### Status of the electron affinity, ionisation energy and minimum direct gap calculations for films with (11-20) faces

So far I have finished 15 films with (11-20) faces. The table shows their electron affinity, ionisation energy and minimum direct gap, all calculated with PBEsol+D3(BJ) in SIESTA. The crystal structures used here had already been relaxed with PBEsol before I ran these calculations.

```json
[
  {"crystal": "In5As2P3(11-20)", "crystal structure": "R3m", "film": "4.2 Å", "electron affinity (eV)": 3.5, "ionisation energy (eV)": 5.25, "minimum direct gap (eV)": 2.0},
  {"crystal": "Ga2AsP(11-20)", "crystal structure": "R3m", "film": "7.8 Å", "electron affinity (eV)": 4.0, "ionisation energy (eV)": 5.06, "minimum direct gap (eV)": 1.7},
  {"crystal": "InGaZnO4(11-20)", "crystal structure": "R3m", "film": "8.3 Å", "electron affinity (eV)": 4.6, "ionisation energy (eV)": 6.13, "minimum direct gap (eV)": 1.6},
  {"crystal": "NaAlO2(11-20)", "crystal structure": "R-3m", "film": "7.2 Å", "electron affinity (eV)": 1.9, "ionisation energy (eV)": 4.79, "minimum direct gap (eV)": 2.9},
  {"crystal": "AlGaO3(11-20)", "crystal structure": "R3c", "film": "4.9 Å", "electron affinity (eV)": 4.8, "ionisation energy (eV)": 6.81, "minimum direct gap (eV)": 2.0},
  {"crystal": "Al2GaIn2As5(11-20)", "crystal structure": "R3m", "film": "8.3 Å", "electron affinity (eV)": 3.9, "ionisation energy (eV)": 5.07, "minimum direct gap (eV)": 1.4},
  {"crystal": "AlIn4As5(11-20)", "crystal structure": "R3m", "film": "8.5 Å", "electron affinity (eV)": 3.9, "ionisation energy (eV)": 5.01, "minimum direct gap (eV)": 1.1},
  {"crystal": "K4ZnAs2(11-20)", "crystal structure": "R-3m", "film": "14.2 Å", "electron affinity (eV)": 1.9, "ionisation energy (eV)": 2.32, "minimum direct gap (eV)": 0.4},
  {"crystal": "KSr2AsI2(11-20)", "crystal structure": "P-6m2", "film": "6.7 Å", "electron affinity (eV)": 1.8, "ionisation energy (eV)": 2.07, "minimum direct gap (eV)": 0.4},
  {"crystal": "ZnCdTe2(11-20)", "crystal structure": "R3m", "film": "8.8 Å", "electron affinity (eV)": 3.5, "ionisation energy (eV)": 5.31, "minimum direct gap (eV)": 1.8},
  {"crystal": "MgZnCd3Te5(11-20)", "crystal structure": "R3m", "film": "9.0 Å", "electron affinity (eV)": 3.5, "ionisation energy (eV)": 5.36, "minimum direct gap (eV)": 1.9},
  {"crystal": "In5Sb3AsP(11-20)", "crystal structure": "R3m", "film": "6.7 Å", "electron affinity (eV)": 4.4, "ionisation energy (eV)": 4.72, "minimum direct gap (eV)": 0.5},
  {"crystal": "AlP(11-20)", "crystal structure": "wurtzite", "film": "9.7 Å", "electron affinity (eV)": 3.8, "ionisation energy (eV)": 5.61, "minimum direct gap (eV)": 1.8},
  {"crystal": "Zn4HgS5(11-20)", "crystal structure": "R3m", "film": "7.7 Å", "electron affinity (eV)": 3.9, "ionisation energy (eV)": 6.02, "minimum direct gap (eV)": 2.1},
  {"crystal": "ZnSiCS(11-20)", "crystal structure": "R3m", "film": "8.2 Å", "electron affinity (eV)": 4.0, "ionisation energy (eV)": 4.72, "minimum direct gap (eV)": 0.9}
]
```

The ionisation energy of NaAlO2(11-20), 4.79 eV, is close to that of ZnSiCS(11-20), 4.72 eV. The minimum direct gap is not, since I get 2.9 eV and 0.9 eV. Broadly, a crystal with a higher ionisation energy also has a larger minimum direct gap in these results. I note an exception in InGaZnO4(11-20) compared with NaAlO2(11-20): its ionisation energy is higher (6.13 eV versus 4.79 eV), while its minimum direct gap is smaller (1.6 eV versus 2.9 eV).